## Crystals of space group P3m1: effective electron mass, band gap and effective hole mass

This table gives the effective electron mass, band gap and effective hole mass of 6 crystals of space group P3m1 as calculated with r2SCAN in Quantum ESPRESSO. The structures used here had been relaxed beforehand with a different method, PBEsol.

```
crystal     electron mass (mₑ)  band gap (eV)  hole mass (mₑ)
ZnBeS2                     0.5           3.57           0.576
CaZn2Cd3S6                 0.2           1.87           0.624
ZnSiCS                     0.4           1.74           0.565
KLiS2                      0.6           1.73           1.234
NaLiS2                     0.5           1.52           1.367
ZnSiN2                     0.2           1.00           0.673
```

As a rule, where the effective hole mass is larger, the band gap is smaller. Compare ZnBeS2 with ZnSiCS: although ZnBeS2 has the larger effective hole mass, 0.576 mₑ as opposed to 0.565 mₑ, its band gap (3.57 eV) is larger than that of ZnSiCS (1.74 eV). ZnBeS2 and ZnSiCS sit almost level in effective hole mass (0.576 mₑ and 0.565 mₑ), while their band gap values, 3.57 eV and 1.74 eV, are well apart. Of all crystals in the table, ZnBeS2 has the largest band gap, at 3.57 eV, and ZnSiN2 the smallest, at 1.00 eV.